The following table gathers the minimum direct gap and electron affinity of 6 films with (010) faces. All values come from calculations with PW91, carried out in VASP. All crystal structures had first been relaxed with PBE, and the calculations were then carried out on those structures.

<table>
<tr><th>crystal</th><th>crystal structure</th><th>film</th><th>minimum direct gap (eV)</th><th>electron affinity (eV)</th></tr>
<tr><td>CsPbBr3(010)</td><td>Pnma</td><td>9.3 Å</td><td>3.278</td><td>2.77</td></tr>
<tr><td>MgHf2O5(010)</td><td>Cmcm</td><td>10.3 Å</td><td>3.546</td><td>3.60</td></tr>
<tr><td>Ta2O5(010)</td><td>Cmmm</td><td>6.6 Å</td><td>2.910</td><td>3.78</td></tr>
<tr><td>Al3SbAs2(010)</td><td>Imm2</td><td>18.8 Å</td><td>1.136</td><td>4.28</td></tr>
<tr><td>GeSe2(010)</td><td>Fdd2</td><td>22.1 Å</td><td>1.066</td><td>4.73</td></tr>
<tr><td>Ag2O3(010)</td><td>Fdd2</td><td>9.7 Å</td><td>0.320</td><td>6.50</td></tr>
</table>

- In the table, MgHf2O5(010) has the largest minimum direct gap and Ag2O3(010) the smallest, with values of 3.546 eV and 0.320 eV respectively.
- The table suggests that the minimum direct gap generally runs against the electron affinity: crystals whose electron affinity is larger mostly have a minimum direct gap that is smaller.
- The tendency does not hold for MgHf2O5(010) and CsPbBr3(010). With a larger electron affinity (3.60 eV against 2.77 eV), MgHf2O5(010) still has a larger minimum direct gap (3.546 eV against 3.278 eV).